Elastic constant C33, band gap and longitudinal speed of sound of crystals of space group R-3

Here we report the elastic constant C33, band gap and longitudinal speed of sound for 12 crystals of space group R-3, all calculated with PBEsol using VASP 6.6.1.

| crystal | C33 (GPa) | band gap (eV) | longitudinal speed of sound (km/s) |
|---|---|---|---|
| MgGeSe3 | 89 | 0.00 | 4.3 |
| Mg6TeSO12 | 224 | 2.83 | 7.7 |
| KAlC2O6 | 59 | 4.64 | 6.5 |
| MgSnSe3 | 83 | 0.15 | 4.1 |
| MgHfO3 | 231 | 5.01 | 6.0 |
| CsNbF6 | 26 | 5.60 | 2.2 |
| MgSiSe3 | 107 | 0.72 | 4.9 |
| C | 926 | 3.33 | 17.1 |
| LiNbCl6 | 37 | 2.07 | 3.2 |
| KSbO3 | 88 | 2.80 | 5.1 |
| LiAlC2O6 | 121 | 4.64 | 7.3 |
| Mg6TeSeO12 | 215 | 2.61 | 7.5 |

The data show a tendency for the elastic constant C33 to follow the longitudinal speed of sound, so crystals with a higher longitudinal speed of sound mostly show a higher elastic constant C33. KAlC2O6 breaks the pattern relative to MgGeSe3. Its longitudinal speed of sound is higher (6.5 km/s against 4.3 km/s), while its elastic constant C33 is lower (59 GPa against 89 GPa). Averaged over the 3 crystals that contain carbon, the elastic constant C33 comes to 369 GPa. The other crystals give a mean of 122 GPa.